### Surface energy, ionisation energy, electron affinity and mean nearest-neighbour distance of films with (11-20) faces that contain sulfur

Using VASP 6.6.1, the surface energy, ionisation energy, electron affinity and mean nearest-neighbour distance of the 7 films with (11-20) faces that contain sulfur collected in this table were computed with PBEsol.

| crystal | crystal structure | film | surface energy (J/m²) | ionisation energy (eV) | electron affinity (eV) | mean nearest-neighbour distance (Å) |
|---|---|---|---|---|---|---|
| Ge2TeS(11-20) | R3m | 8.0 Å | 0.268 | 4.834 | 4.1 | 2.533 |
| Mg2SeS(11-20) | R-3m | 3.8 Å | 0.654 | 5.361 | 3.5 | 2.416 |
| Hg2SeS(11-20) | P3m1 | 6.4 Å | 0.190 | 5.669 | 4.5 | 2.518 |
| NaInS2(11-20) | R-3m | 3.8 Å | 0.342 | 5.835 | 3.2 | 2.545 |
| Zn3CdHgS5(11-20) | R3m | 7.8 Å | 0.341 | 5.984 | 4.2 | 2.329 |
| ZnHgS2(11-20) | P3m1 | 3.9 Å | 0.228 | 6.075 | 3.9 | 2.296 |
| MgZn2S3(11-20) | R3m | 3.8 Å | 0.439 | 6.445 | 3.2 | 2.262 |

Moving to entries with a larger electron affinity, one usually finds that the surface energy is lower. One deviation concerns Zn3CdHgS5(11-20) and ZnHgS2(11-20), where the electron affinity is larger for Zn3CdHgS5(11-20) (4.2 eV, compared with 3.9 eV for ZnHgS2(11-20)) but the surface energy of Zn3CdHgS5(11-20) (0.341 J/m²) is higher than that of ZnHgS2(11-20) (0.228 J/m²). A mean surface energy of 0.253 J/m² is found for the 3 entries that contain mercury, while the remaining entries give 0.426 J/m². With 0.654 J/m², Mg2SeS(11-20) shows the highest surface energy in the table, while the lowest surface energy, 0.190 J/m², belongs to Hg2SeS(11-20).